The table holds calculated work function and density of states near the Fermi level. It covers 7 films with (100) faces that contain tellurium. The calculations used PBE in CP2K. Structures: relaxed first with PBEsol, a separate method.

| crystal | crystal structure | film | work function (eV) | DOS within 0.2 eV of the Fermi level (states/eV per atom) |
|---|---|---|---|---|
| HfWTe8(100) | P422 | 19.4 Å | 4.7 | 0.50 |
| TlCu2Te2(100) | I4/mmm | 7.8 Å | 4.8 | 0.51 |
| VSbTe4(100) | Pmn2_1 | 7.2 Å | 4.6 | 0.58 |
| Pd2TeSe3(100) | P2_1 | 12.6 Å | 4.7 | 0.48 |
| Na2LiTe3(100) | Cmcm | 14.1 Å | 3.8 | 0.36 |
| Rh3Te2(100) | Cmcm | 5.5 Å | 4.8 | 1.05 |
| PtSnTe4(100) | C2/m | 16.4 Å | 4.4 | 0.40 |

The work function and the density of states near the Fermi level tend to rise together. A larger work function usually comes with a higher density of states near the Fermi level. Compare HfWTe8(100) and VSbTe4(100). The work function of HfWTe8(100) is larger: 4.7 eV against 4.6 eV. But its density of states near the Fermi level is lower: 0.50 states/eV per atom against 0.58 states/eV per atom.